The minimum optical phonon frequency, lattice parameter c and band gap given here for 6 crystals of space group P-6 were obtained by calculation, using PBE as implemented in VASP.

```
crystal     min. optical phonon at Γ (cm⁻¹)   c (Å)  band gap (eV)
CaHgGeSe3                              31.4  4.4386            0.7
CaHgSnSe3                              25.3  4.4234            0.4
Ca3Ag3BiP2                             57.9  4.3487            0.0
Ca3Ag3SbP2                             60.8  4.3189            0.0
Ca3Ag3AsP2                             68.3  4.2332            0.0
Si3Ge3N8                              136.6  3.0147            3.0
```

Si3Ge3N8 has the highest minimum optical phonon frequency in this set, 136.6 cm⁻¹, while CaHgSnSe3 has the lowest, 25.3 cm⁻¹. Crystals with a higher minimum optical phonon frequency mostly have a smaller lattice parameter c, though not in every case. Not every pair follows the trend. CaHgGeSe3, whose minimum optical phonon frequency is higher than that of CaHgSnSe3 (31.4 cm⁻¹ versus 25.3 cm⁻¹), has a lattice parameter c of 4.4386 Å, which is larger than the 4.4234 Å found for CaHgSnSe3.